Calculations with VASP at the PBE level furnish the mean nearest-neighbour distance, work function and surface energy of the 14 films that contain silver collected in the following table.

<table>
<tr><th>crystal</th><th>crystal structure</th><th>film</th><th>mean nearest-neighbour distance (Å)</th><th>work function (eV)</th><th>surface energy (J/m²)</th></tr>
<tr><td>Ag2Te(001)</td><td>P2_1/c</td><td>11.6 Å</td><td>2.8116</td><td>4.2</td><td>0.313</td></tr>
<tr><td>AgPb(110)</td><td>CsCl type</td><td>10.3 Å</td><td>3.0979</td><td>4.0</td><td>0.401</td></tr>
<tr><td>MgAgSb(100)</td><td>P4/nmm</td><td>8.9 Å</td><td>2.8373</td><td>3.7</td><td>0.421</td></tr>
<tr><td>In4NiAg(100)</td><td>I422</td><td>10.2 Å</td><td>2.7106</td><td>3.8</td><td>0.476</td></tr>
<tr><td>SrAg2(110)</td><td>Imma</td><td>6.2 Å</td><td>2.9565</td><td>3.3</td><td>0.677</td></tr>
<tr><td>LiAg(10-10)</td><td>R-3m</td><td>5.1 Å</td><td>2.7164</td><td>3.5</td><td>0.681</td></tr>
<tr><td>LiGaAg2(110)</td><td>Heusler</td><td>9.0 Å</td><td>2.7212</td><td>4.1</td><td>0.718</td></tr>
<tr><td>Al3Ag2(001)</td><td>C2/m</td><td>5.0 Å</td><td>2.6797</td><td>4.2</td><td>0.880</td></tr>
<tr><td>NiCuAgSn(110)</td><td>F-43m</td><td>6.7 Å</td><td>2.6500</td><td>4.6</td><td>0.886</td></tr>
<tr><td>Ag2Pd(001)</td><td>Immm</td><td>8.6 Å</td><td>2.8171</td><td>4.3</td><td>0.957</td></tr>
<tr><td>ScAg(110)</td><td>CsCl type</td><td>14.6 Å</td><td>2.9147</td><td>3.6</td><td>1.114</td></tr>
<tr><td>InAgO2(10-10)</td><td>R-3m</td><td>3.9 Å</td><td>2.0489</td><td>5.7</td><td>1.236</td></tr>
<tr><td>AgPt(11-20)</td><td>WC type</td><td>5.6 Å</td><td>2.6913</td><td>4.7</td><td>1.388</td></tr>
<tr><td>Zr2Ag(001)</td><td>I4/mmm</td><td>6.1 Å</td><td>2.9809</td><td>3.7</td><td>2.281</td></tr>
</table>

Taken as a whole, the table shows the work function decreasing as the mean nearest-neighbour distance increases, albeit not in every case. Compare AgPb(110) with LiAg(10-10). With 3.0979 Å against 2.7164 Å, AgPb(110) has a larger mean nearest-neighbour distance, yet its work function of 4.0 eV is larger than the 3.5 eV of LiAg(10-10).